### Crystals that contain bismuth: mean nearest-neighbour distance and density

The following mean nearest-neighbour distance and density values were obtained from VASP calculations with PBEsol. The set comprised 6 crystals that contain bismuth. The mean atomic mass listed was obtained from the formula of each crystal.

```
crystal     structure  mean atomic mass (u)  mean nearest-neighbour distance (Å)  density (g/cm³)
IrBi3            Im-3                 204.8                               2.7122            12.03
KLaBi            Imm2                 129.0                               3.3508             5.89
LiPdRhBi        F-43m                 106.3                               2.7501            11.03
BiAs6            C2/m                  94.1                               2.7137             7.29
Ba2IrBiO6       Fm-3m                  77.2                               2.2035             8.45
BiP3Te4Se2       Imm2                  97.0                               2.7930             6.61
```

As a rule, where the mean nearest-neighbour distance was larger, the density was lower. The trend did not hold for IrBi3 compared with Ba2IrBiO6. Although IrBi3 had the larger mean nearest-neighbour distance (2.7122 Å versus 2.2035 Å), its density (12.03 g/cm³) was higher than that of Ba2IrBiO6 (8.45 g/cm³). Similar mean nearest-neighbour distance did not mean similar density here: IrBi3 and BiAs6 had 2.7122 Å and 2.7137 Å, but 12.03 g/cm³ and 7.29 g/cm³. The upper end of the mean nearest-neighbour distance range was 3.3508 Å, for KLaBi. The lower end was 2.2035 Å, for Ba2IrBiO6.